**Sheets that contain tantalum compared by work function and density of states near the Fermi level**

The table lists work function and density of states near the Fermi level for 6 sheets that contain tantalum, all calculated at the r2SCAN+rVV10 level with VASP. All calculations start from structures relaxed with r2SCAN+D3(BJ).

| crystal | form | work function (eV) | DOS within 0.2 eV of the Fermi level (states/eV per atom) |
|---|---|---|---|
| TaNbPdS6 | 2 layers | 5.712 | 0.12 |
| TaWMo2S8 | 2 layers | 5.940 | 0.26 |
| HfTaTe4 | 4 layers | 4.607 | 0.47 |
| HfTaTe2S2 | 3 layers | 4.699 | 0.47 |
| TaMoSe4 | 2 layers | 5.664 | 0.52 |
| TaS2 | 3 layers | 6.117 | 0.75 |

The work function ranges from 4.607 eV for HfTaTe4 to 6.117 eV for TaS2. No clear relation between work function and density of states near the Fermi level shows up in this table. TaNbPdS6 and TaMoSe4 have nearly the same work function (5.712 eV and 5.664 eV) but clearly different densities of states near the Fermi level: 0.12 states/eV per atom and 0.52 states/eV per atom.